For this sheet I ran LDA calculations in SIESTA on 11 crystals of space group Cm. The table gives the resulting minimum direct gap and effective hole mass. Before these calculations, I relaxed the crystal structures with r2SCAN+D3(BJ).

| crystal | minimum direct gap (eV) | hole mass (mₑ) |
|---|---|---|
| Ga3In3Te2Se4 | 0.39 | 0.2 |
| Ga3InSe4 | 0.55 | 0.2 |
| Zr2Hf3SeS9 | 0.81 | 0.7 |
| Ga2TeSe | 0.97 | 0.4 |
| W5Se4S6 | 1.39 | 0.7 |
| ZnCdBr2Cl2 | 3.27 | 1.1 |
| WMoSeS3 | 1.65 | 0.8 |
| Mo4Se3S5 | 1.39 | 0.8 |
| W4Te3Se5 | 1.07 | 1.0 |
| MgSn5O6 | 1.28 | 0.8 |
| Ga2InSe3 | 0.48 | 0.2 |

- In most cases, the crystal with the larger effective hole mass also has the larger minimum direct gap.
- One counterexample is W4Te3Se5 compared with W5Se4S6. Its effective hole mass is larger (1.0 mₑ versus 0.7 mₑ), while its minimum direct gap is smaller (1.07 eV versus 1.39 eV).
- I find the largest minimum direct gap for ZnCdBr2Cl2 (3.27 eV) and the smallest for Ga3In3Te2Se4 (0.39 eV).
- The 3 crystals that contain indium have a mean minimum direct gap of 0.47 eV. For the others the mean is 1.48 eV.

A calculation of this type does not tell me whether a crystal can be made, and some of those listed exist only on paper.